## Table of outward shift of the neighbours, maximum gap near the Fermi level, maximum shift of a host atom and defect formation energy for point defects in crystals that contain tellurium

This table gathers calculated outward shift of the neighbours, maximum gap near the Fermi level, maximum shift of a host atom and defect formation energy for 10 point defects in crystals that contain tellurium. The calculations were done in VASP 6.6.1 with PBE+D3(BJ).

```
crystal       crystal structure                                             defect  mean outward shift of neighbours (Å)  max. gap near the Fermi level (eV)  max. shift of a host atom (Å)  defect formation energy (eV)
WMoTeS3                    Imm2   W-on-Mo antisite (site 2 of 2), cell of 24 atoms                                 0.000                                 0.2                          0.009                           0.2
Bi2SbTe3                   P3m1         Sb vacancy (6-fold site), cell of 35 atoms                                -0.022                                 0.2                          0.144                           1.7
Sc2Te3                     R-3m         Te vacancy (3-fold site), cell of 34 atoms                                 0.209                                 0.3                          0.210                           3.1
ScSb3Te4Se2                  Pm  Sb-on-Te antisite (site 1 of 4), cell of 30 atoms                                -0.143                                 0.5                          0.165                           0.6
WMo3Te2Se6                 P3m1   W-on-Mo antisite (site 1 of 3), cell of 36 atoms                                 0.005                                 0.4                          0.008                           0.5
Al4Te2SeS                  P3m1                 Se-on-S antisite, cell of 32 atoms                                 0.063                                 0.8                          0.063                           0.3
Mo4Te3S5                     Cm   Te-on-S antisite (site 5 of 5), cell of 24 atoms                                 0.076                                 0.6                          0.156                           1.1
Sb2As2Te3Se3                R3m         Te vacancy (site 2 of 3), cell of 29 atoms                                -0.208                                 0.3                          0.308                           1.4
W2TeSe3                    P3m1                       Te vacancy, cell of 23 atoms                                -0.119                                 0.5                          0.155                           2.2
Mo4Te2Se5S                   Pm  Se-on-Te antisite (site 2 of 2), cell of 24 atoms                                -0.030                                 0.6                          0.031                          -0.8
```

On the whole, the maximum shift of a host atom goes up with the defect formation energy: where the defect formation energy is higher, the maximum shift of a host atom tends to be larger too. The tendency does not hold everywhere. Compare the Sb vacancy in Bi2SbTe3 and the Sb-on-Te antisite in ScSb3Te4Se2: the defect formation energy is 1.7 eV for the Sb vacancy in Bi2SbTe3 and 0.6 eV for the Sb-on-Te antisite in ScSb3Te4Se2, while the maximum shift of a host atom is 0.144 Å for the Sb vacancy in Bi2SbTe3 and 0.165 Å for the Sb-on-Te antisite in ScSb3Te4Se2, so the maximum shift of a host atom of the Sb vacancy in Bi2SbTe3 is smaller. The Te vacancy in Sb2As2Te3Se3 has the largest maximum shift of a host atom here, 0.308 Å, while the W-on-Mo antisite in WMo3Te2Se6 has the smallest maximum shift of a host atom, 0.008 Å.